### Point defects in crystals that contain nitrogen: density of states near the Fermi level and maximum atomic spin moment

For 9 point defects in crystals that contain nitrogen I computed the density of states near the Fermi level and maximum atomic spin moment with LDA in SIESTA 5.4.2, and the results are collected in the table below. Before these calculations, all structures had been relaxed with PBEsol.

| crystal | crystal structure | defect | DOS within 0.4 eV of the Fermi level (states/eV per atom) | max. spin moment of an atom (μB) |
|---|---|---|---|---|
| VFe2N3 | P3m1 | Mn-doped, cell of 24 atoms | 0.74 | 1.0 |
| HfTiVN3 | P3m1 | Hf vacancy, cell of 23 atoms | 0.39 | 0.0 |
| TaCr3CN3 | P3m1 | P-doped, cell of 32 atoms | 0.50 | 0.0 |
| Ti2Nb2CN3 | Pmmm | V-doped, cell of 32 atoms | 0.44 | 0.8 |
| TiWCN | P3m1 | 25% Zr | 0.47 | 0.0 |
| VWN2 | P-6m2 | 11.1% Co | 0.45 | 1.2 |
| NbCrWN3 | P3m1 | 25% Sb | 0.51 | 1.8 |
| Na4MnSN2 | P4/mmm | Na vacancy (10-fold site), cell of 31 atoms | 0.46 | 0.0 |
| ZrHfTiN3 | P3m1 | Cr-doped, cell of 24 atoms | 0.36 | 1.5 |

Taking only the 3 crystals that contain carbon, the average maximum atomic spin moment is 0.3 μB, compared with 0.9 μB for those that do not. Sorting by maximum atomic spin moment tells little about the density of states near the Fermi level here, as the two do not appear to be related.